Values for ionisation energy, mean nearest-neighbour distance and band gap of 7 sheets that contain aluminium come from r2SCAN+D3(BJ) calculations run in VASP.

```
crystal            form  ionisation energy (eV)  mean nearest-neighbour distance (Å)  band gap (eV)
ScAlCl6    single layer                     8.4                                 2.35           4.38
AlCl3      single layer                     8.3                                 2.32           6.35
AlClO          3 layers                     8.2                                 2.00           6.85
AlIn2Se3       2 layers                     5.9                                 2.49           1.98
AlTe       single layer                     5.2                                 2.60           2.16
Mg2Al2Se5  single layer                     5.1                                 2.45           2.03
AlSe           5 layers                     5.1                                 2.45           1.60
```

The largest mean nearest-neighbour distance belongs to AlTe (2.60 Å) and the smallest to AlClO (2.00 Å). Crystals with a larger mean nearest-neighbour distance mostly have a smaller band gap. An exception: AlTe has a larger mean nearest-neighbour distance than AlSe (2.60 Å, 2.45 Å), and still its band gap is larger (2.16 eV, 1.60 eV).